Listed here are the substitution energy, distance to the site's neighbours and change in volume per atom of 17 gallium-doped crystals. Each value was computed with r2SCAN in VASP.

| crystal | crystal structure | defect | substitution energy (eV) | mean distance to neighbours (Å) | change in volume (%) |
|---|---|---|---|---|---|
| InCuSe2 | I-42d | Ga-doped, cell of 32 atoms | 0.016 | 2.46 | −1.45 |
| Sc3InB | Pm-3m | Ga-doped, cell of 35 atoms | 1.378 | 2.55 | 3.15 |
| ZnCd3Se2S2 | P3m1 | Ga-doped, cell of 32 atoms | 1.105 | 2.56 | 1.11 |
| BaSi6N8O | Imm2 | Ga-doped, cell of 32 atoms | 4.218 | 1.86 | 2.14 |
| TiAl6W | C2/m | Ga-doped, cell of 24 atoms | 0.116 | 2.78 | 0.00 |
| AlPt3 | I4/mcm | Ga-doped, cell of 32 atoms | 1.029 | 2.77 | 0.20 |
| AlPd | CsCl type | Ga-doped, cell of 32 atoms | 0.698 | 2.66 | 0.12 |
| CdPt3 | Cu3Au type | Ga-doped, cell of 32 atoms | −0.777 | 2.78 | −0.84 |
| AlRe3 | Cmcm | Ga-doped, cell of 24 atoms | 0.319 | 2.68 | 0.19 |
| Pd2Si | P-62m | Ga-doped, cell of 27 atoms | −0.024 | 2.65 | 0.60 |
| AlIn3PN3 | P3m1 | Ga-doped, cell of 32 atoms | −0.661 | 2.01 | −1.99 |
| Zn2SeS | P6_3mc | Ga-doped, cell of 32 atoms | 1.763 | 2.50 | 1.38 |
| Ti2NbAl9 | C2/m | Ga-doped, cell of 24 atoms | −0.009 | 2.82 | −0.01 |
| AlRu2Mo | Heusler | Ga-doped, cell of 32 atoms | 0.754 | 2.64 | 0.08 |
| MgHg2Te2S | P3m1 | Ga-doped, cell of 24 atoms | 1.548 | 2.28 | 0.33 |
| ZnAg2SiO4 | Pc | Ga-doped, cell of 32 atoms | 4.946 | 1.85 | 0.83 |
| Mg2Zn4Se3S3 | P3m1 | Ga-doped, cell of 36 atoms | 1.542 | 2.54 | 1.17 |

The change in volume per atom and the substitution energy tend to go together. A larger change in volume per atom usually comes with a higher substitution energy. Ga-doped Sc3InB and Ga-doped ZnAg2SiO4 go against this. The change in volume per atom of Ga-doped Sc3InB is larger, 3.15 % against 0.83 %. Yet its substitution energy is lower, 1.378 eV against 4.946 eV. The table can be split by whether the crystals contain silicon. The 3 that do have a mean substitution energy of 3.047 eV. The others have a mean of 0.630 eV. Ga-doped ZnAg2SiO4 has the highest substitution energy in the table, 4.946 eV. Ga-doped CdPt3 has the lowest substitution energy, −0.777 eV.

All defects here are neutral. The energies refer to exchange of atoms with the pure elements.